## Maximum zone-centre phonon frequency without LO shift, transverse speed of sound and volume per atom for a set of crystals of space group R-3m that contain palladium

In this exercise we work with 6 crystals of space group R-3m that contain palladium, whose maximum zone-centre phonon frequency without LO shift, transverse speed of sound and volume per atom were computed at the EAM level in LAMMPS.

| crystal | max. phonon at Γ, no LO shift (cm⁻¹) | transverse speed of sound (km/s) | volume per atom (Å³) |
|---|---|---|---|
| Co2Ni2Pd | 299 | 2.6 | 12.0 |
| Ni3Pd | 294 | 2.5 | 12.1 |
| Co3Pd | 295 | 2.5 | 12.3 |
| Ni2PdPt | 258 | 2.0 | 12.9 |
| FePd | 245 | 2.3 | 13.3 |
| Zr2FePd3 | 306 | 2.5 | 16.7 |

The maximum zone-centre phonon frequency without LO shift ranges from 245 cm⁻¹ for FePd up to 306 cm⁻¹ for Zr2FePd3. As a rule, though not without exceptions, a higher transverse speed of sound goes together with a higher maximum zone-centre phonon frequency without LO shift in this table. Co2Ni2Pd runs against this trend. Its transverse speed of sound is higher than that of Zr2FePd3 (2.6 km/s against 2.5 km/s), yet its maximum zone-centre phonon frequency without LO shift is lower (299 cm⁻¹ against 306 cm⁻¹).